# Results for crystals that contain cobalt: degree of spin polarisation near the Fermi level and net spin moment per atom

This table collects calculated degree of spin polarisation near the Fermi level and net spin moment per atom for 11 crystals that contain cobalt, obtained with vdW-DF-cx in VASP. A prior relaxation with PBEsol provided the crystal structures for these calculations. Mean atomic masses are taken from the formulas, while all other values are calculated.

| crystal | structure | degree of spin polarisation (%) | mean atomic mass (u) | net moment per atom (μB) |
|---|---|---|---|---|
| CoNi3 | Cmmm | 77.48 | 58.8 | 0.874 |
| CoRuSi2 | P2_1 | 11.87 | 54.0 | 0.177 |
| V2CoPtSi4 | Pm | 5.74 | 58.5 | 0.032 |
| MnCoGe2 | C2/m | 35.06 | 64.8 | 0.181 |
| MnFe2CoGe2 | P3m1 | 72.97 | 61.8 | 0.669 |
| MnCoMo2Ge2 | P3m1 | 0.25 | 75.2 | 0.497 |
| CoCu | Cmmm | 67.16 | 61.2 | 0.793 |
| FeCo2Ni | P4/mmm | 63.02 | 58.1 | 1.565 |
| CaCo2As2 | I4/mmm | 23.03 | 61.6 | 0.241 |
| Fe3Co3Ni2 | Pmmm | 43.70 | 57.7 | 1.691 |
| AlCo | R-3m | 23.22 | 43.0 | 0.298 |

The degree of spin polarisation near the Fermi level ranges from 0.25 % for MnCoMo2Ge2 to 77.48 % for CoNi3. In this table, degree of spin polarisation near the Fermi level and net spin moment per atom tend to rise together. The tendency does not hold for MnCoGe2 and MnCoMo2Ge2. With 35.06 % against 0.25 %, MnCoGe2 leads in degree of spin polarisation near the Fermi level, while its net spin moment per atom of 0.181 μB is smaller than the 0.497 μB of MnCoMo2Ge2. MnFe2CoGe2 and Fe3Co3Ni2 also break the tendency: MnFe2CoGe2 has the higher degree of spin polarisation near the Fermi level, 72.97 % compared with 43.70 %, while its net spin moment per atom of 0.669 μB is smaller than the 1.691 μB of Fe3Co3Ni2. A mean degree of spin polarisation near the Fermi level of 61.40 % holds for the 3 crystals that contain nickel, and a mean of 29.91 % for all others.